Calculations with AM05 in SIESTA provided the density of states near the Fermi level and mean nearest-neighbour distance for the 6 elemental crystals in the following table.

<table>
<tr><th>crystal</th><th>DOS within 0.2 eV of the Fermi level (states/eV per atom)</th><th>mean nearest-neighbour distance (Å)</th></tr>
<tr><td>In (I4/mmm)</td><td>0.45</td><td>3.29</td></tr>
<tr><td>Ti (bcc)</td><td>2.20</td><td>2.79</td></tr>
<tr><td>Ni (fcc)</td><td>1.69</td><td>2.45</td></tr>
<tr><td>Ge (R-3)</td><td>0.12</td><td>2.50</td></tr>
<tr><td>Rh (fcc)</td><td>1.29</td><td>2.67</td></tr>
<tr><td>Pb (fcc)</td><td>0.49</td><td>3.53</td></tr>
</table>

Sorting the entries by mean nearest-neighbour distance gives no recognizable pattern in the density of states near the Fermi level. Of all entries, Ti has the highest density of states near the Fermi level (2.20 states/eV per atom) and Ge the lowest (0.12 states/eV per atom).